For 15 crystals that contain sulfur I ran MACE-MPA-0 calculations in MACE 0.3.16. The table gives the resulting volume per atom and density. The mean atomic mass is not computed. I derived it from the formula.

```
crystal,structure,volume per atom (Å³),mean atomic mass (u),density (g/cm³)
Pb3SO2,P-3m1,20.8,114.28,9.1
Hg4Te2SeS,Pmm2,33.0,146.07,7.3
Cd2TeS,R-3m,24.8,96.12,6.4
CaCdHg6S8,P-42m,27.6,100.78,6.1
MgAu2SiSe3S,Cm,24.8,89.41,6.0
Zn4Te2SeS,P4mm,22.2,78.47,5.9
La8Se3S5O4,P1,23.5,78.62,5.6
PdS2,Pa-3,17.4,56.85,5.4
AlGaIn6Te7S,Cm,33.0,106.93,5.4
AlBiS3,R3c,21.9,66.43,5.0
Zn4Se3S,Cm,22.9,66.31,4.8
NiCu2SnS4,I-4,19.3,54.09,4.7
MgZnCd2Se2S2,P3m1,25.9,67.07,4.3
Si3GeC2S2O2,P1,16.6,27.70,2.8
Na2AlBS4,I-4,19.8,26.50,2.2
```

Averaged over the 4 crystals that contain tellurium, the volume per atom is 28.2 Å³. For the others it is 21.9 Å³. A higher mean atomic mass tends to go with a larger volume per atom, though not in every case. Compare Pb3SO2 and MgZnCd2Se2S2. The mean atomic mass of Pb3SO2 is higher (114.28 u against 67.07 u), but its volume per atom, 20.8 Å³, is smaller than that of MgZnCd2Se2S2, 25.9 Å³.